Given: the degree of spin polarisation near the Fermi level, density of states near the Fermi level and net spin moment per atom of 10 crystals that contain iron, as calculated with revPBE in FLEUR MaX-R8.1. All crystal structures had first been relaxed with PBEsol. Unlike the other columns, the mean atomic mass comes from the formula, not from the calculations.

```
crystal            degree of spin polarisation (%)  DOS within 0.2 eV of the Fermi level (states/eV per atom)  net moment per atom (μB)  mean atomic mass (u)
FeB (Pnma)                                    73.2                                                      0.767                     0.575                 33.33
Fe3SbO6 (R3)                                  19.9                                                      0.743                     0.388                 38.53
FeCu2GeS4 (I-42m)                             34.6                                                      0.236                     0.478                 47.98
LaFeO3 (R-3c)                                 64.2                                                      0.509                     0.603                 48.55
AlFe2Co (P4/mmm)                              59.1                                                      0.905                     1.396                 49.40
Fe4P (Pm-3m)                                  62.2                                                      1.041                     1.861                 50.87
Fe6CoNi (Amm2)                                35.9                                                      0.954                     2.164                 56.59
MnFeNi6 (Pmm2)                                44.7                                                      0.962                     1.170                 57.87
Fe2CoPd (P4/mmm)                              59.7                                                      0.695                     1.919                 69.26
FeCoAuPd (Pmmm)                               66.7                                                      0.821                     1.296                104.54
```

The degree of spin polarisation near the Fermi level ranges from 19.9 % for Fe3SbO6 to 73.2 % for FeB. Across this table, net spin moment per atom and degree of spin polarisation near the Fermi level vary without a clear connection.